**Crystals that contain oxygen, calculated band gaps**

The table below lists the band gaps of 10 crystals that contain oxygen, calculated with PBE in PySCF. The mean atomic mass needed no calculation beyond the formula.

| crystal | structure | mean atomic mass (u) | band gap (eV) |
|---|---|---|---|
| YbO | rock salt | 94.5 | 0.0 |
| NdO | rock salt | 80.1 | 0.0 |
| BaTaO3 | cubic perovskite | 73.3 | 0.0 |
| TiSnPb2O6 | R3m | 67.7 | 2.5 |
| SnO2 | rutile | 50.2 | 0.5 |
| GaInO3 | P6_3/mmc | 46.5 | 1.2 |
| TiO | rock salt | 31.9 | 0.0 |
| LiNbO3 | Cmcm | 29.6 | 3.3 |
| SiGeO4 | P321 | 27.5 | 3.6 |
| Si3GeO8 | P2/m | 23.7 | 3.2 |

In most cases, the crystals with the higher mean atomic mass showed the smaller band gap. TiSnPb2O6 and TiO went against the tendency. The mean atomic mass was higher for TiSnPb2O6 (67.7 u) than for TiO (31.9 u), while the band gap of TiSnPb2O6 (2.5 eV) was larger than that of TiO (0.0 eV).